This table holds calculated mean nearest-neighbour distance and density for 16 crystals that contain niobium. The calculations used rev-vdW-DF2 as implemented in VASP. Unlike the other columns, the mean atomic mass follows directly from the formula.

```
crystal      structure  mean atomic mass (u)  mean nearest-neighbour distance (Å)  density (g/cm³)
NbW3Te8             Pm                 138.8                               2.7656              9.0
NbTe2        CdI2 type                 116.0                               2.8048              7.3
NbWTe2S2         P-6m2                  99.3                               2.6136              7.5
TaNbMo2Se8        Pmm2                  91.5                               2.5696              7.1
Nb4Se3            R-3m                  86.9                               2.6637              7.9
NbSe2              R3m                  83.6                               2.6068              6.4
Nb4Te2Se3S3       P3m1                  80.0                               2.5854              6.0
NbW3SeS7          P3m1                  79.0                               2.4419              7.1
NbW3SeS7            Cm                  79.0                               2.4295              7.1
NbReW2S8          Pmm2                  75.3                               2.4131              6.9
NbSn3Se3S5        P3m1                  70.5                               2.6430              5.2
NbCr2WN2          P4mm                  68.1                               2.0687             10.4
NbSbS4           P-6m2                  57.2                               2.5800              4.5
NbPF             P-6m2                  47.6                               2.4211              5.0
Ti2NbVSi8         C222                  38.7                               2.5147              4.6
ScNbO4           P-4m2                  33.6                               2.0265              5.2
```

A higher mean atomic mass mostly goes with a higher density in this table. One case against the trend: for TaNbMo2Se8 the mean atomic mass is 91.5 u and the density is 7.1 g/cm³, for NbCr2WN2 the mean atomic mass is 68.1 u and the density is 10.4 g/cm³. The higher mean atomic mass here comes with the lower density.

TaNbMo2Se8 has heavier atoms than NbCr2WN2 and is still less dense. Its volume per atom is 21.25 Å³, that of NbCr2WN2 10.90 Å³, and this settles it. NbCr2WN2 has the highest density in the table (10.4 g/cm³), and NbSbS4 has the lowest density (4.5 g/cm³). Mean density: 8.0 g/cm³ for the 6 crystals that contain tungsten, 5.9 g/cm³ for the rest.